The table lists the Young's modulus and volume per atom of 6 crystals that contain sodium, calculated with PBEsol in GPAW 26.7.0.

| crystal | Young's modulus (GPa) | volume per atom (Å³) |
|---|---|---|
| Na4BrCl3 (Pm-3m) | 36.60 | 22.94 |
| KNa2Sb (Heusler) | 34.31 | 28.24 |
| NaTaO3 (cubic perovskite) | 292.93 | 12.34 |
| NaC (I4_1/acd) | 40.85 | 17.50 |
| CsNa2Bi (Heusler) | 23.21 | 33.59 |
| NaGaTe2 (I4/mcm) | 27.53 | 27.62 |

- Of the crystals in the table, CsNa2Bi has the largest volume per atom at 33.59 Å³, and NaTaO3 has the smallest, at 12.34 Å³.
- As a rule, a higher Young's modulus goes with a smaller volume per atom, though the pattern is not strict.
- KNa2Sb and NaGaTe2 go against this tendency. The Young's modulus of KNa2Sb is higher (34.31 GPa against 27.53 GPa), while its volume per atom is larger: 28.24 Å³ against 27.62 Å³.